**Data brief: maximum atomic spin moment, change in volume per atom, distance to the site's neighbours and substitution energy of point defects in crystals that contain caesium**

Each row is one of 10 point defects in crystals that contain caesium. The columns give maximum atomic spin moment, change in volume per atom, distance to the site's neighbours and substitution energy. Every value was calculated with r2SCAN, using VASP.

| crystal | crystal structure | defect | max. spin moment of an atom (μB) | change in volume (%) | mean distance to neighbours (Å) | substitution energy (eV) |
|---|---|---|---|---|---|---|
| Cs2IF | P4/mbm | S-doped, cell of 32 atoms | 0.51 | −1.658 | 4.06 | 2.46 |
| CsCl | rock salt | S-doped, cell of 32 atoms | 0.52 | 0.333 | 3.54 | 3.65 |
| CsBa2PI2 | P-6m2 | S-doped, cell of 24 atoms | 0.25 | −2.052 | 3.39 | 0.98 |
| CsCdBr3 | P6_3/mmc | Sb-doped, cell of 30 atoms | 0.36 | 2.494 | 3.00 | 3.12 |
| Cs2ZrI6 | Fm-3m | Ta-doped, cell of 36 atoms | 0.73 | −0.914 | 2.80 | 3.26 |
| Cs2NaLaCl6 | Fm-3m | Ca-doped, cell of 40 atoms | 0.15 | 0.872 | 2.69 | 0.62 |
| CsAg2Br3 | Cmcm | S-doped, cell of 24 atoms | 0.28 | −2.773 | 2.50 | 1.72 |
| Cs2PtBr6 | Fm-3m | V-doped, cell of 36 atoms | 1.21 | −0.366 | 2.49 | −2.37 |
| Cs3TaO8 | I-42m | Cl-doped, cell of 24 atoms | 0.44 | 10.048 | 2.45 | −0.52 |
| Cs2ReCl6 | Fm-3m | W-doped, cell of 36 atoms | 2.48 | −0.005 | 2.39 | −0.41 |

Sorting by distance to the site's neighbours roughly sorts by substitution energy too. The crystals with a larger distance to the site's neighbours mostly show a higher substitution energy. S-doped Cs2IF and Ta-doped Cs2ZrI6 form an exception. S-doped Cs2IF has a larger distance to the site's neighbours (4.06 Å against 2.80 Å). Its substitution energy is lower all the same (2.46 eV against 3.26 eV). All defects are in the neutral state. Energies are given for exchange of atoms with the pure elements.